### Crystals that contain nitrogen: density of states near the Fermi level and Fermi velocity

For 12 crystals that contain nitrogen I computed the density of states near the Fermi level and Fermi velocity with r2SCAN in VASP 6.6.1, and the results are collected in the table below. These calculations start from structures that had already been relaxed with PBE. Unlike the other columns, the mean atomic mass is simply worked out from the formula.

| crystal | structure | mean atomic mass (u) | DOS within 0.2 eV of the Fermi level (states/eV per atom) | mean Fermi velocity (×10⁵ m/s) |
|---|---|---|---|---|
| NbMoN2 | P-3m1 | 54.2 | 0.4 | 6.09 |
| ZrTiN2 | R-3m | 41.8 | 0.4 | 6.79 |
| TiWCN | R3m | 64.4 | 0.3 | 6.42 |
| HfMoCN | P3m1 | 75.1 | 0.4 | 3.54 |
| TaVN2 | P3m1 | 65.0 | 0.3 | 2.83 |
| TiMoCN | R3m | 42.5 | 0.4 | 5.40 |
| Zr2CN | R-3m | 52.1 | 0.2 | 8.52 |
| HfNbN2 | P-6m2 | 74.9 | 0.3 | 4.59 |
| VWN2 | Imm2 | 65.7 | 0.5 | 3.92 |
| ZrNbN2 | P-6m2 | 53.0 | 0.4 | 4.22 |
| HfNbCN | P3m1 | 74.4 | 0.2 | 4.83 |
| Zr2CN | P4/mmm | 52.1 | 0.2 | 8.47 |

As a rough rule in this table, the Fermi velocity is lower for crystals whose mean atomic mass is higher, although not every pair follows it. This does not hold for HfNbN2 and TaVN2: the mean atomic mass of HfNbN2 is higher (74.9 u compared with 65.0 u), but its Fermi velocity is higher, 4.59 ×10⁵ m/s against 2.83 ×10⁵ m/s.

Likewise, the mean atomic mass of TiWCN is higher than that of TiMoCN (64.4 u compared with 42.5 u), although its Fermi velocity (6.42 ×10⁵ m/s) is higher than the 5.40 ×10⁵ m/s found for TiMoCN. Taking only the 4 crystals that contain zirconium, the average Fermi velocity is 7.00 ×10⁵ m/s, compared with 4.70 ×10⁵ m/s for those that do not. For Zr2CN (R-3m) and ZrNbN2 the mean atomic mass is practically the same (52.1 u and 53.0 u), whereas the Fermi velocity comes out at 8.52 ×10⁵ m/s and 4.22 ×10⁵ m/s respectively.